For 17 crystals of space group P6/mmm, the volume per atom and density were calculated with PBEsol, using SIESTA. The results are given in the following table. The column for mean atomic mass is obtained from the formula of each crystal and not from the calculations.

```
crystal	volume per atom (Å³)	mean atomic mass (u)	density (g/cm³)
Li5Y	21.28	21	1.61
RbLi4La	34.46	42	2.02
MgB2	9.67	15	2.63
BaSi2	24.51	64	4.37
ReSeO6	14.69	45	5.11
Zr4Al3	19.31	64	5.48
Al2Mo	14.99	50	5.54
HfBe5	9.90	37	6.25
Nb4Al3	16.58	65	6.48
LaGe2	23.57	95	6.67
SrCu5	15.33	68	7.32
Al3Mo4	14.81	66	7.44
LaCu2	19.71	89	7.47
CoSn	16.47	89	8.95
HfB2	9.76	67	11.35
Ta4Al3	16.39	115	11.64
SrAu5	20.83	179	14.25
```

The data show that a higher mean atomic mass is usually found alongside a higher density. Compared with BaSi2, HfBe5 has a higher density, 6.25 g/cm³ against 4.37 g/cm³. Its mean atomic mass, however, is lower: 37 u against 64 u.

The volume per atom accounts for the density of BaSi2 falling below that of HfBe5 despite its heavier atoms: 24.51 Å³ for BaSi2, against 9.90 Å³. As density equals mean atomic mass divided by volume per atom, the extra room more than offsets the additional mass. A further exception concerns HfB2 and LaGe2. HfB2 has the higher density of the two (11.35 g/cm³ against 6.67 g/cm³), yet its mean atomic mass is lower than that of LaGe2 (67 u against 95 u). Although the atoms of LaGe2 are heavier on average than those of HfB2, LaGe2 has the lower density. This follows from its volume per atom, 23.57 Å³, compared with 9.76 Å³ for HfB2. Density is mean atomic mass over volume per atom, and here the difference in volume is the larger effect. The density ranges from 1.61 g/cm³ for Li5Y to 14.25 g/cm³ for SrAu5.